## Table of distance to the site's neighbours and change in volume per atom for point defects in crystals that contain rhodium

Calculated quantities: distance to the site's neighbours and change in volume per atom. Set: 10 point defects in crystals that contain rhodium. Method: SevenNet-0. Program: SevenNet 0.13.0.

```
crystal,crystal structure,defect,mean distance to neighbours (Å),change in volume (%)
PtRhO4,Cmmm,"Bi-doped, cell of 24 atoms",2.1672,4.270
CaRh2O4,spinel,6.25% F,2.4009,-4.378
MnRhAs,P-62m,16.7% Cu,2.4865,0.118
Al2RhRu,P4/mmm,12.5% Mn,2.6666,-0.097
FeRh,CsCl type,6.25% Mn,2.6701,0.451
AlRh,CsCl type,6.25% Mo,2.6790,0.968
PtRh,R-3m,12.5% Ni,2.7244,-1.895
Pt5Rh3,I4/mmm,"Ni-doped, cell of 32 atoms",2.7253,-0.941
RhRu,P-3m1,25% Pt,2.7761,1.225
Pt5Rh,P4/mmm,"Pd-doped, cell of 54 atoms",2.7772,-0.010
```

Change in volume per atom ranges from -4.378 % for CaRh2O4 with 6.25% F to 4.270 % for Bi-doped PtRhO4. No clear relation between distance to the site's neighbours and change in volume per atom is seen in this table.